VASP was used to compute the Debye temperature, effective electron mass and shear modulus of 15 crystals of space group R-3m with PBE. The table collects the results.

<table>
<tr><th>crystal</th><th>elastic Debye temperature (K)</th><th>electron mass (mₑ)</th><th>shear modulus (GPa)</th></tr>
<tr><td>InP</td><td>284.1</td><td>0.06</td><td>29.9</td></tr>
<tr><td>InAlN2</td><td>647.3</td><td>0.17</td><td>122.8</td></tr>
<tr><td>CdPbSe2</td><td>189.8</td><td>0.20</td><td>21.5</td></tr>
<tr><td>Cs2Al2S3O</td><td>268.3</td><td>0.32</td><td>19.0</td></tr>
<tr><td>NaAgCl2</td><td>165.8</td><td>0.36</td><td>7.2</td></tr>
<tr><td>ScAlN2</td><td>911.1</td><td>0.37</td><td>147.1</td></tr>
<tr><td>LiAsO2</td><td>483.4</td><td>0.41</td><td>45.1</td></tr>
<tr><td>Y2ScInN4</td><td>564.8</td><td>0.41</td><td>100.3</td></tr>
<tr><td>CsLi6BiO6</td><td>470.3</td><td>0.44</td><td>51.1</td></tr>
<tr><td>RbNbN2</td><td>504.6</td><td>0.48</td><td>81.8</td></tr>
<tr><td>NaYS2</td><td>353.4</td><td>0.57</td><td>29.5</td></tr>
<tr><td>AgHF2</td><td>148.5</td><td>0.58</td><td>4.8</td></tr>
<tr><td>BaPbF4</td><td>240.8</td><td>0.62</td><td>22.6</td></tr>
<tr><td>LiTlF4</td><td>230.1</td><td>0.64</td><td>15.9</td></tr>
<tr><td>Li2TaCo3O8</td><td>505.3</td><td>1.17</td><td>63.8</td></tr>
</table>

At the top for effective electron mass stands Li2TaCo3O8, with 1.17 mₑ. At the bottom stands InP, with 0.06 mₑ. Does the effective electron mass follow the shear modulus here? Not in any clear way. By shear modulus, InP and NaYS2 are almost twins, at 29.9 GPa and 29.5 GPa. By effective electron mass they are not. It is 0.06 mₑ for InP and 0.57 mₑ for NaYS2. Split the table in two. The 3 crystals that contain indium average 0.21 mₑ in effective electron mass, the rest 0.51 mₑ.